Calculated minimum direct gaps of crystals that contain cadmium

The table lists the calculated minimum direct gaps of 9 crystals that contain cadmium, obtained with PBEsol in Quantum ESPRESSO 7.5. The structures had been relaxed with PBE before these calculations. Unlike the other columns, the mean atomic mass follows directly from the formula.

| crystal | structure | minimum direct gap (eV) | mean atomic mass (u) |
|---|---|---|---|
| CdTe | zinc blende | 0.5 | 120.0 |
| ZnCd3Te3Se | R3m | 0.2 | 108.0 |
| Zn3Cd3Se5S | P3m1 | 0.5 | 80.0 |
| Mg2ZnCd3Se5S | P3m1 | 0.8 | 73.2 |
| ZnBe2Cd3Se5S | P3m1 | 0.6 | 70.6 |
| CdPbF4 | R-3m | 3.6 | 65.9 |
| Be3Cd3Se5S | P3m1 | 0.8 | 65.9 |
| Cd2ClOF | Cmme | 0.9 | 59.1 |
| Zn5Cd2SeS6 | R3m | 0.6 | 58.8 |

In the table, the largest minimum direct gap belongs to CdPbF4 (3.6 eV) and the smallest minimum direct gap to ZnCd3Te3Se (0.2 eV). The crystals with a higher mean atomic mass mostly have a smaller minimum direct gap. One exception is CdPbF4, whose mean atomic mass (65.9 u) is higher than that of Zn5Cd2SeS6 (58.8 u) while its minimum direct gap (3.6 eV) is larger than that of Zn5Cd2SeS6 (0.6 eV).